Calculated change in volume per atom and distance to the site's neighbours for sulfur-doped crystals

Each of the 7 sulfur-doped crystals in this table has its change in volume per atom and distance to the site's neighbours given, calculated with PBE+D3(BJ) in GPAW.

| crystal | crystal structure | defect | change in volume (%) | mean distance to neighbours (Å) |
|---|---|---|---|---|
| CdHgI4 | P-4m2 | S-doped, cell of 24 atoms | -3.5 | 2.4661 |
| CuIBr | P-4m2 | S-doped, cell of 24 atoms | -2.5 | 2.1592 |
| As2Te3 | C2/m | S-doped, cell of 30 atoms | -1.0 | 2.8660 |
| MgBr2 | CdI2 type | S-doped, −0.5% biaxial strain in the (0001) plane, cell of 27 atoms | -0.8 | 2.4895 |
| WMo3TeSe7 | Cm | S-doped, cell of 24 atoms | -0.7 | 2.4094 |
| ZrSn3Se8 | P-3m1 | S-doped, cell of 36 atoms | -0.4 | 2.5934 |
| NbCl4 | C2/m | S-doped, cell of 30 atoms | 0.2 | 2.3486 |

Knowing the change in volume per atom of a crystal in this table tells us little about its distance to the site's neighbours. The distance to the site's neighbours ranges from 2.1592 Å for S-doped CuIBr up to 2.8660 Å for S-doped As2Te3.